# Oxygen interstitials, calculated gap between filled and empty levels and maximum shift of a host atom

Below are the gap between filled and empty levels and maximum shift of a host atom of 7 oxygen interstitials. The values come from PBEsol calculations done in VASP, not from measurement.

```
crystal   crystal structure                                                                    defect  gap between filled and empty levels (eV)  max. shift of a host atom (Å)
K2ZrO3                 Pnma                                          O interstitial, cell of 25 atoms                                       3.6                            0.4
Li2WO4               spinel                                          O interstitial, cell of 29 atoms                                       3.4                            0.8
ZrHfO4               I4_1/a                                          O interstitial, cell of 25 atoms                                       4.0                            0.7
Si5Ge6Sn               P3m1                                          O interstitial, cell of 37 atoms                                       0.0                            0.6
Al2PN                  P3m1  O interstitial, −2% biaxial strain in the (0001) plane, cell of 37 atoms                                       0.0                            0.6
KNbO3                   R3m                                          O interstitial, cell of 36 atoms                                       1.8                            0.7
GeO2                 P3_221                                          O interstitial, cell of 28 atoms                                       2.4                            0.5
```

No clear tendency links the maximum shift of a host atom to the gap between filled and empty levels in this table.